The table below lists the shear modulus and minimum optical phonon frequency of 11 crystals that contain tin, all calculated with rigid-ion Morse in LAMMPS 22 Jul 2025.

| crystal | structure | shear modulus (GPa) | min. optical phonon at Γ (cm⁻¹) |
|---|---|---|---|
| Mg2SnO4 | spinel | 49 | 138.56 |
| MnZnSn2O6 | R3 | 61 | 132.55 |
| Al2SnO5 | Pnma | 68 | -94.86 |
| Sc2SnO5 | Cmcm | 71 | 113.25 |
| Mg4SiSnO8 | P2/m | 76 | -203.34 |
| Sr2ZrSnO6 | C2/m | 76 | 45.57 |
| Al2SnO5 | Cmcm | 85 | 92.78 |
| Sr3Ti2SnO9 | P-3m1 | 94 | 115.89 |
| SnO2 | fluorite | 99 | 269.92 |
| SiSn3O8 | R-3 | 112 | 110.04 |
| TiGe2SnO8 | Cmm2 | 143 | 179.74 |

The minimum optical phonon frequencies range from -203.34 cm⁻¹ for Mg4SiSnO8 to 269.92 cm⁻¹ for SnO2. Comparing the minimum optical phonon frequency with the shear modulus across the table reveals no consistent pattern.

By convention, imaginary phonon frequencies are reported in the table as negative numbers. A structure with such a frequency is not stable in its present form.